**Crystals of three elements and their density, density of states near the Fermi level and formation energy**

Below are 6 crystals of three elements. Their density, density of states near the Fermi level and formation energy were calculated with PBE. The program was Quantum ESPRESSO.

```
crystal	density (g/cm³)	DOS within 0.2 eV of the Fermi level (states/eV per atom)	formation energy (eV/atom)
Pb2SbCl (P4/mmm)	7.300	0.3	-0.328
RuPC (Pmm2)	6.771	0.5	0.531
InBSb2 (R3m)	5.736	0.2	0.433
SrSbO3 (cubic perovskite)	5.664	0.1	-1.896
Co2PdSi6 (I4/mmm)	5.235	0.3	-0.385
Al2PN (R-3m)	3.396	0.2	-0.422
```

Crystals with a higher formation energy mostly have a higher density as well. Compare RuPC with Pb2SbCl. RuPC has a formation energy of 0.531 eV/atom, Pb2SbCl one of −0.328 eV/atom. Still, RuPC has a lower density, with 6.771 g/cm³ against 7.300 g/cm³. No crystal in the table has a density above that of Pb2SbCl, which is 7.300 g/cm³. No crystal has one below that of Al2PN, which is 3.396 g/cm³.